This table holds density of states near the Fermi level and formation energy for 15 crystals that contain thallium. The values come from PBEsol calculations in VASP.

```
crystal	structure	DOS within 0.2 eV of the Fermi level (states/eV per atom)	formation energy (eV/atom)
Rb2TlWF6	Fm-3m	1.60	-2.09
TlCuF4	R-3m	0.62	-1.50
NaTlO	P4/nmm	0.31	-0.65
Lu3TlC	Pm-3m	0.12	-0.55
TlCuO2	P-4m2	0.65	-0.51
LaTl2	P6_3/mmc	0.61	-0.38
TiTlCuN2	P-4m2	0.21	-0.36
Sr2InTlCd4	R-3m	0.39	-0.25
ZnTlPt2	P4/mmm	0.45	-0.18
Na6ZnTl2	C2/m	0.41	-0.04
InTlAs2	P4/mmm	0.40	0.11
Tl4NiPtH4	P4/mmm	0.23	0.16
MnTlCuN2	P-4m2	0.51	0.28
AlTl	Cmmm	0.45	0.28
LiTlIr2	P6_3/mmc	1.05	0.31
```

The highest density of states near the Fermi level belongs to Rb2TlWF6, the lowest to Lu3TlC. There is no evident relation between density of states near the Fermi level and formation energy in these data.